Computed effective hole mass, minimum direct gap and mean nearest-neighbour distance for crystals of space group P3m1

For 10 crystals of space group P3m1, we calculated the effective hole mass, minimum direct gap and mean nearest-neighbour distance. The calculations used r2SCAN+D4 and were carried out in VASP 6.6.1.

```
crystal	hole mass (mₑ)	minimum direct gap (eV)	mean nearest-neighbour distance (Å)
Zn2IN	0.2	0.6	2.14
MgZn3S4	0.5	2.9	2.34
Al4Se3S	0.6	2.7	2.41
Ga4TeSeS2	0.3	0.9	2.43
Al4TeSeS2	0.3	1.8	2.43
Al2SbP	0.3	0.7	2.45
MgZn3Se4	0.4	2.1	2.46
Al2SbAs	0.3	0.8	2.51
In4TeSeS2	0.3	0.7	2.64
MgZn3Te4	0.3	1.9	2.65
```

At the top of the mean nearest-neighbour distance scale sits MgZn3Te4, with 2.65 Å. At the bottom sits Zn2IN, with 2.14 Å. There is no clear link between the effective hole mass and the mean nearest-neighbour distance in these crystals. Moving one element down its group yields the series MgZn3S4 2.34 Å, MgZn3Se4 2.46 Å, MgZn3Te4 2.65 Å. The mean nearest-neighbour distance goes up every time.